Here are the band gap and mean nearest-neighbour distance I calculated for 8 crystals that contain barium, using GAM as implemented in VASP.

```
crystal    structure  band gap (eV)  mean nearest-neighbour distance (Å)
KBaHf2O6       Fm-3m            0.0                                 2.27
BaSrSnO4      Cmc2_1            2.5                                 2.22
KBaTa2O6       Fm-3m            0.0                                 2.21
BaSnPbO4      Cmc2_1            2.7                                 2.20
BaCaSnO4      Cmc2_1            2.4                                 2.20
BaMg2O3         Immm            3.3                                 2.18
Ba2TaFeO6     P4/mmm            0.0                                 2.17
KBaV2O6        Fm-3m            0.0                                 2.12
```

KBaHf2O6 comes out with the largest mean nearest-neighbour distance in the table (2.27 Å), and KBaV2O6 with the smallest mean nearest-neighbour distance (2.12 Å). I looked for a link between the mean nearest-neighbour distance and the band gap, but within this table there is none that stands out.